The table below lists the mean nearest-neighbour distance and ionisation energy of 12 films that contain oxygen, all calculated with PBEsol in the unnamed code.

| crystal | crystal structure | film | mean nearest-neighbour distance (Å) | ionisation energy (eV) |
|---|---|---|---|---|
| ZrO2(100) | – | 8 Å, O at the surface | 2.018 | 7.338 |
| Ge2SnO6(001) | C2/c | 7.9 Å | 1.813 | 7.202 |
| In2O3(11-20) | R-3c | 11.0 Å | 2.102 | 6.675 |
| Gd2O3(0001) | P-3m1 | 11.7 Å | 2.298 | 5.818 |
| AlInO3(10-10) | P6_3/mmc | 8.5 Å | 1.905 | 5.778 |
| Sr2SnO4(110) | Cmce | 10.4 Å | 2.136 | 5.131 |
| Ag2O(111) | Pn-3m | 8.1 Å | 2.045 | 5.127 |
| GaBiO3(001) | Pcca | 5.0 Å | 2.031 | 5.110 |
| Cu2O(111) | Pn-3m | 12.2 Å | 1.825 | 4.778 |
| Y10Se2O13(100) | – | 11 Å, Se at the surface | 2.238 | 4.734 |
| LaY3O6(11-20) | P3m1 | 5.6 Å | 2.181 | 4.032 |
| SrTaNO2(010) | Pmc2_1 | 5.7 Å | 2.003 | 3.722 |

The ionisation energy ranges from 3.722 eV for SrTaNO2(010) up to 7.338 eV for ZrO2(100). The mean nearest-neighbour distance and the ionisation energy do not appear to be related in any clear way for these crystals. In mean nearest-neighbour distance, Ge2SnO6(001) and Cu2O(111) hardly differ (1.813 Å against 1.825 Å). In ionisation energy, however, they do: 7.202 eV for Ge2SnO6(001), 4.778 eV for Cu2O(111).